### Calculated shear modulus, minimum optical phonon frequency, volume per atom and longitudinal speed of sound for crystals that contain selenium

This table collects calculated values for 13 crystals that contain selenium. The properties shown are shear modulus, minimum optical phonon frequency, volume per atom and longitudinal speed of sound, and every value comes from PET-MAD-S 1.6+D3(BJ) calculations in UPET 0.3.1.

\begin{tabular}{lrrrrr}
\hline
crystal & structure & shear modulus (GPa) & min. optical phonon at Γ (cm⁻¹) & volume per atom (Å³) & longitudinal speed of sound (km/s) \\
\hline
Hg6Te4SeS & C222 & 11.7 & 15.25 & 32.266 & 2.76 \\
Sb2Te2Se & C2/m & 17.8 & 38.95 & 30.824 & 2.96 \\
Hg7Se2S5 & I-4m2 & 11.5 & 17.04 & 26.697 & 3.02 \\
MgHgTeSe & R3m & 14.3 & 36.44 & 30.545 & 3.26 \\
MgCd4Te3Se2 & R3m & 13.3 & 21.74 & 31.659 & 3.36 \\
ZnHg3SeS3 & Pm & 16.0 & 20.48 & 24.790 & 3.37 \\
Li2AgPSe4 & I-42m & 13.3 & 38.62 & 22.532 & 3.60 \\
KNaSe & P4/nmm & 10.9 & 83.69 & 30.439 & 3.78 \\
AlGaAg2Se4 & I-4 & 17.0 & 29.55 & 24.272 & 3.84 \\
Be2HgTe2Se & Imm2 & 29.3 & 36.17 & 24.182 & 3.87 \\
Zn5Te3Se2 & R3m & 27.0 & 33.74 & 25.673 & 4.00 \\
AlCuSeS & Cc & 31.0 & 64.58 & 19.550 & 5.28 \\
Zn3Be2SeS4 & R3m & 41.1 & 49.51 & 17.805 & 5.87 \\
\hline
\end{tabular}

Of all the crystals in the table, Zn3Be2SeS4 has the highest longitudinal speed of sound, at 5.87 km/s, and Hg6Te4SeS has the lowest longitudinal speed of sound, at 2.76 km/s. In this table, a larger volume per atom mostly comes with a lower longitudinal speed of sound. We should read this as a tendency, since not every pair of crystals follows it. We can see an exception when we compare Zn5Te3Se2 with Li2AgPSe4. Zn5Te3Se2 has the larger volume per atom (25.673 Å³ against 22.532 Å³), and yet its longitudinal speed of sound of 4.00 km/s is higher than the 3.60 km/s of Li2AgPSe4. Let us look at one more case that does not follow the pattern. For MgCd4Te3Se2 the volume per atom is 31.659 Å³ and for Hg7Se2S5 it is 26.697 Å³, so MgCd4Te3Se2 has the larger volume per atom. Even so, its longitudinal speed of sound of 3.36 km/s is higher than the value of 3.02 km/s for Hg7Se2S5.